In this round I calculated maximum atomic spin moment and density of states near the Fermi level for 8 films that contain cobalt using VASP with LDA, and I list the values here. All structures were relaxed beforehand with PBE, and I kept them fixed for the calculations reported here.

| crystal | crystal structure | film | max. spin moment of an atom (μB) | DOS within 0.2 eV of the Fermi level (states/eV per atom) |
|---|---|---|---|---|
| MnCo2Ni(110) | Pmm2 | 8.2 Å | 3.4 | 1.57 |
| FeCoB2(010) | Pmc2_1 | 11.8 Å | 2.0 | 0.84 |
| Co2Rh3Ir(100) | – | 13 Å, Co at the surface | 1.8 | 1.45 |
| Al2Co3Ge(100) | – | 8 Å, Ge at the surface | 0.9 | 1.11 |
| Co3Ir2Si5(110) | – | 10 Å, Ir at the surface | 0.4 | 0.64 |
| CaCo2As2(101) | I4/mmm | 11.2 Å | 0.1 | 0.82 |
| BaCoNiAs2(100) | I-4m2 | 8.1 Å | 0.0 | 0.74 |
| CoNiSi2(110) | Pmm2 | 6.6 Å | 0.0 | 0.63 |

Broadly, a crystal with a larger maximum atomic spin moment also has a higher density of states near the Fermi level in these results. The trend does not hold for FeCoB2(010) and Co2Rh3Ir(100). Although the maximum atomic spin moment of FeCoB2(010) is larger (2.0 μB compared with 1.8 μB), its density of states near the Fermi level of 0.84 states/eV per atom is lower than the 1.45 states/eV per atom of Co2Rh3Ir(100). Among these results, CoNiSi2(110) has the lowest density of states near the Fermi level (0.63 states/eV per atom) and MnCo2Ni(110) the highest density of states near the Fermi level (1.57 states/eV per atom).